# Computed values for sheets that contain selenium: ionisation energy, electron affinity and band gap

Here we turn to 21 sheets that contain selenium, whose ionisation energy, electron affinity and band gap were calculated with r2SCAN. All calculations were made in VASP, and the table below sets out the results. The crystal structures had been relaxed beforehand with another method, r2SCAN+D3(BJ).

```
crystal                       form  ionisation energy (eV)  electron affinity (eV)  band gap (eV)
WMoSe4                    2 layers                   5.255                     3.9           1.38
MoSe2                     2 layers                   5.317                     4.0           1.34
GeAsSe                    3 layers                   5.855                     3.8           2.02
Bi2TeSe2      parallel, Se over Te                   5.821                     4.7           1.09
HfTiSe2S2             single layer                   5.781                     5.6           0.19
In4Se3S                   2 layers                   5.989                     4.4           1.60
Bi2Sb4Te3Se6          single layer                   5.612                     4.6           0.99
Hf3SeS5                   3 layers                   6.524                     5.1           1.41
InSe                      2 layers                   5.647                     3.8           1.85
Pt2Se3S                   2 layers                   5.355                     4.7           0.68
Bi2Te2Se                  2 layers                   5.370                     4.5           0.82
Sn3Se4S2              single layer                   6.424                     5.2           1.24
PtSe2                     2 layers                   5.257                     4.6           0.64
ZrHf4Se10                 2 layers                   5.894                     5.0           0.87
GeSn2Se6                  2 layers                   6.124                     5.5           0.59
PtSeS                 single layer                   6.166                     4.4           1.72
ZrHf2Se2S4                2 layers                   6.288                     5.1           1.17
GaIn2Se3                  2 layers                   5.830                     4.2           1.63
GaSe                      2 layers                   5.342                     3.6           1.72
WMoSe2S2                  2 layers                   5.365                     4.1           1.28
AlSe                      4 layers                   5.099                     3.5           1.63
```

The band gap spans a range from 0.19 eV for HfTiSe2S2 up to 2.02 eV for GeAsSe. A larger electron affinity mostly goes together with a smaller band gap in this table, although some crystals depart from this.

Compare Hf3SeS5 with Bi2Te2Se. The electron affinity is 5.1 eV for Hf3SeS5 and 4.5 eV for Bi2Te2Se, so that of Hf3SeS5 is larger. Even so, the band gap of Hf3SeS5, 1.41 eV, is larger than that of Bi2Te2Se, 0.82 eV. Taking the 3 crystals that contain indium on their own, we find a mean band gap of 1.69 eV. For the remaining crystals the mean is 1.15 eV.